A table of density and volume per atom for crystals of three elements

For 12 crystals of three elements, the density and volume per atom were calculated with PET-MAD-S 1.6+D3(BJ) using UPET 0.3.1, and the results are collected in the following table. The mean atomic mass follows from the chemical formula alone and is not a result of the calculations.

| crystal | density (g/cm³) | volume per atom (Å³) | mean atomic mass (u) |
|---|---|---|---|
| WTeSe (P-3m1) | 9.4 | 23.0 | 130.14 |
| GeTeO4 (Cmmm) | 6.2 | 11.8 | 44.04 |
| KTaO3 (R-3) | 6.0 | 15.0 | 53.61 |
| MoSeS (Pm) | 5.9 | 19.3 | 68.99 |
| Ga2InSb3 (Cm) | 5.6 | 30.4 | 103.26 |
| SrTiO3 (I4/mcm) | 5.2 | 11.8 | 36.70 |
| Al3Ga4As7 (R3m) | 4.7 | 22.5 | 63.16 |
| MgTiO3 (R-3) | 4.0 | 10.1 | 24.03 |
| BaTiS4 (C2/c) | 3.2 | 27.3 | 52.24 |
| Si2GeO6 (C222) | 2.9 | 14.4 | 24.98 |
| Ca3MgF8 (Immm) | 2.8 | 14.4 | 24.71 |
| AlB3N4 (Pmm2) | 2.2 | 10.9 | 14.43 |

The volume per atom spans from 10.1 Å³ for MgTiO3 up to 30.4 Å³ for Ga2InSb3. Where the volume per atom is larger, the mean atomic mass is mostly higher too. For BaTiS4 and MoSeS the tendency does not hold. With 27.3 Å³, the volume per atom of BaTiS4 is larger than the 19.3 Å³ of MoSeS, yet its mean atomic mass, 52.24 u, is lower than 68.99 u. Further, the mean atomic mass of Si2GeO6 (24.98 u) is lower than that of GeTeO4 (44.04 u), even though Si2GeO6 has the larger volume per atom of the two, with 14.4 Å³ against 11.8 Å³.